This table covers 12 crystals that contain gallium. For each, it gives the maximum zone-centre phonon frequency without LO shift and mean nearest-neighbour distance. We calculated them with r2SCAN in GPAW 26.7.0.

| crystal | structure | max. phonon at Γ, no LO shift (cm⁻¹) | mean nearest-neighbour distance (Å) |
|---|---|---|---|
| ZrGa3 | I4/mmm | 251 | 2.75 |
| GaAlAs2 | P-4m2 | 375 | 2.46 |
| GaAlAs2 | P-3m1 | 289 | 2.64 |
| Ga3AlAs4 | I-42m | 361 | 2.46 |
| GaRu | CsCl type | 219 | 2.60 |
| LaGa2 | P6/mmm | 247 | 2.77 |
| GaAs | zinc blende | 270 | 2.46 |
| CaGa2 | cubic Laves | 225 | 2.95 |
| YGa2 | P6/mmm | 276 | 2.67 |
| BaAlGa | P-6m2 | 263 | 2.95 |
| YGaP2 | P-4m2 | 341 | 2.50 |
| AlGa2As3 | Imm2 | 362 | 2.46 |

The mean nearest-neighbour distance tends to fall as the maximum zone-centre phonon frequency without LO shift rises. When the maximum zone-centre phonon frequency without LO shift is higher, the mean nearest-neighbour distance is mostly smaller. An exception is BaAlGa. Its maximum zone-centre phonon frequency without LO shift of 263 cm⁻¹ is higher than the 219 cm⁻¹ of GaRu. Its mean nearest-neighbour distance of 2.95 Å is larger than the 2.60 Å of GaRu. YGaP2 and GaAs also break the trend. YGaP2 has the higher maximum zone-centre phonon frequency without LO shift, 341 cm⁻¹ compared with 270 cm⁻¹. But its mean nearest-neighbour distance, 2.50 Å, is larger than the 2.46 Å of GaAs.